Computed mean nearest-neighbour distance and Fermi velocity, crystals that contain vanadium

The table lists the mean nearest-neighbour distance and Fermi velocity of 13 crystals that contain vanadium, calculated with r2SCAN in VASP. The column for mean atomic mass follows directly from each formula and involves no calculation of the crystal.

| crystal | mean atomic mass (u) | mean nearest-neighbour distance (Å) | mean Fermi velocity (×10⁵ m/s) |
|---|---|---|---|
| VP2 (P6/mmm) | 38 | 2.46 | 5.47 |
| VSi2 (I4/mmm) | 36 | 2.55 | 5.35 |
| VMoC (P3m1) | 53 | 2.05 | 4.84 |
| VRu3 (Cu3Au type) | 89 | 2.67 | 4.60 |
| ZrVN2 (R-3m) | 43 | 2.16 | 4.26 |
| HfVMnOs (F-43m) | 119 | 2.66 | 3.99 |
| HfVSiC (R3m) | 67 | 2.25 | 3.69 |
| V2CrFe (Heusler) | 52 | 2.48 | 3.42 |
| VCo3 (Cu3Au type) | 57 | 2.46 | 3.10 |
| NbVN2 (P3m1) | 43 | 1.91 | 2.80 |
| TaV (P-3m1) | 116 | 2.63 | 2.49 |
| VRuSi (half-Heusler) | 60 | 2.46 | 2.40 |
| TiVN2 (Pmm2) | 32 | 2.08 | 2.19 |

The Fermi velocity is highest for VP2, at 5.47 ×10⁵ m/s, and lowest for TiVN2, at 2.19 ×10⁵ m/s. The mean nearest-neighbour distance does not follow the Fermi velocity in any clear way here.